This table holds Fermi velocity and volume per atom for 12 crystals of space group R3m. The calculations used PBEsol as implemented in SIESTA.

| crystal | mean Fermi velocity (×10⁵ m/s) | volume per atom (Å³) |
|---|---|---|
| BSbN2 | 5.09 | 10.787 |
| ZrHfCN | 8.60 | 12.109 |
| ZnPtSeO | 5.47 | 14.932 |
| YNbCS | 3.46 | 15.463 |
| NiCuTeSe | 5.15 | 17.557 |
| NiAgPBr | 2.69 | 17.593 |
| ZnRuP2 | 3.82 | 18.713 |
| CrAgTe2 | 3.02 | 25.458 |
| AlSbP2 | 4.49 | 25.527 |
| NiSnSb2 | 5.46 | 27.689 |
| BeGeBi2 | 6.59 | 27.850 |
| CuBiTe2 | 3.95 | 32.202 |

CuBiTe2 has the largest volume per atom, at 32.202 Å³. BSbN2 has the smallest volume per atom, at 10.787 Å³. Knowing the volume per atom of a crystal here does not tell much about its Fermi velocity. The 3 crystals that contain tellurium have a mean volume per atom of 25.072 Å³. For the others, the mean is 18.963 Å³. With 17.557 Å³ and 17.593 Å³, NiCuTeSe and NiAgPBr are nearly equal in volume per atom. Their Fermi velocity is not: 5.15 ×10⁵ m/s versus 2.69 ×10⁵ m/s.